The following mean nearest-neighbour distance, effective hole mass, effective electron mass and formation energy of 8 crystals that contain selenium come from calculations I ran in VASP with r2SCAN.

| crystal | structure | mean nearest-neighbour distance (Å) | hole mass (mₑ) | electron mass (mₑ) | formation energy (eV/atom) |
|---|---|---|---|---|---|
| VCu3SeS3 | R3m | 2.248 | 0.7 | 1.755 | -0.6952 |
| Al2CuAuSe4 | I-4 | 2.430 | 0.5 | 0.129 | -0.6623 |
| Zn5TeSe4 | I-4m2 | 2.480 | 0.3 | 0.122 | -0.7763 |
| MgMnTeSe | Pmm2 | 2.610 | 0.9 | 0.475 | -1.0025 |
| MgCd4HgSeS5 | Cm | 2.523 | 0.4 | 0.153 | -0.8219 |
| GeSnTeSe | Cm | 2.753 | 0.3 | 0.176 | -0.2002 |
| In3AgP2Se2 | P-4m2 | 2.583 | 0.2 | 0.060 | -0.4467 |
| Zn4Te3Se | P-4m2 | 2.583 | 0.2 | 0.118 | -0.6206 |

Crystals with a larger effective hole mass mostly have a lower formation energy. VCu3SeS3 goes against this. Its effective hole mass is larger than that of MgCd4HgSeS5 (0.7 mₑ against 0.4 mₑ), yet its formation energy is higher (-0.6952 eV/atom against -0.8219 eV/atom). There is a further exception in my results. For Al2CuAuSe4 I obtain an effective hole mass of 0.5 mₑ and a formation energy of -0.6623 eV/atom, whereas for Zn5TeSe4 the values are 0.3 mₑ and -0.7763 eV/atom. So Al2CuAuSe4 has the larger effective hole mass, yet its formation energy is higher than that of Zn5TeSe4. I find the largest value of formation energy for GeSnTeSe, -0.2002 eV/atom, and the smallest for MgMnTeSe, -1.0025 eV/atom.